Young's modulus, volume per atom, bulk modulus and maximum zone-centre phonon frequency without LO shift across crystals of three elements

The table lists the Young's modulus, volume per atom, bulk modulus and maximum zone-centre phonon frequency without LO shift of 17 crystals of three elements, calculated with Stillinger-Weber in LAMMPS.

```
crystal	Young's modulus (GPa)	volume per atom (Å³)	bulk modulus (GPa)	max. phonon at Γ, no LO shift (cm⁻¹)
Hg5Te4Se (Imm2)	40.3	32.520	43.8	202.5
Hg5Te3Se2 (Cm)	42.5	31.382	45.7	207.2
HgZnTe2 (P3m1)	45.9	30.882	48.0	265.8
Zn4HgTe5 (Imm2)	50.5	29.380	50.4	275.5
Hg6Se5S (R3)	52.5	27.608	54.1	328.3
Zn2CdTe3 (P6_3mc)	54.3	30.130	49.8	270.8
ZnHgSe2 (R3m)	59.8	25.274	58.9	316.8
Zn3HgS4 (P3m1)	68.7	21.057	82.6	460.1
Zn3HgSe4 (Pm)	69.4	23.995	64.5	328.4
Zn5SeS4 (R3m)	73.3	20.434	82.9	466.9
Zn7Se2S5 (R3m)	76.1	20.666	83.3	465.8
ZnCd3Se4 (P2_1)	79.4	26.379	57.1	310.1
Cd10Se9S (Cm)	80.5	27.386	54.2	351.4
Cd4TeS3 (P-4m2)	82.2	26.890	55.8	376.8
Zn4TeSe3 (P3m1)	84.0	24.295	75.8	327.0
Zn4TeSe3 (Cm)	85.3	24.299	73.5	326.8
Cd6TeS5 (P3m1)	89.4	26.188	58.9	374.2
```

Hg5Te4Se has the largest volume per atom in the table, at 32.520 Å³, and Zn5SeS4 the smallest, at 20.434 Å³. The volume per atom and the bulk modulus mostly move in opposite directions across the table. One exception is Zn7Se2S5 compared with Zn5SeS4. Its volume per atom is larger (20.666 Å³ against 20.434 Å³), while its bulk modulus is higher (83.3 GPa against 82.9 GPa). Crystals that contain tellurium, 9 in all, average 28.441 Å³ in volume per atom, against 24.100 Å³ for the remainder.